**Mean nearest-neighbour distance and density of crystals of two elements**

Listed here are 10 crystals of two elements together with their mean nearest-neighbour distance and density, each obtained from a PBE+D3(BJ) calculation in GPAW 26.7.0.

```
crystal	structure	mean nearest-neighbour distance (Å)	density (g/cm³)
NaS2	P6_3/mmc	2.639	2.589
NaCl	rock salt	2.788	2.239
GaSe	C2/m	2.488	5.166
CrS3	Ama2	2.042	2.683
PtS2	P6_3/mmc	2.444	8.181
AgI	CsCl type	3.269	7.247
AlP	zinc blende	2.363	2.369
SnS2	P6_3/mmc	2.622	4.601
RhSe2	CdI2 type	2.485	7.651
BaF2	fluorite	2.698	4.812
```

Whatever the mean nearest-neighbour distance, the density varies without any evident dependence on it in this set. The mean nearest-neighbour distance ranges from 2.042 Å for CrS3 to 3.269 Å for AgI. The crystals GaSe and RhSe2 have nearly the same mean nearest-neighbour distance, 2.488 Å and 2.485 Å, but their density differs clearly, at 5.166 g/cm³ and 7.651 g/cm³.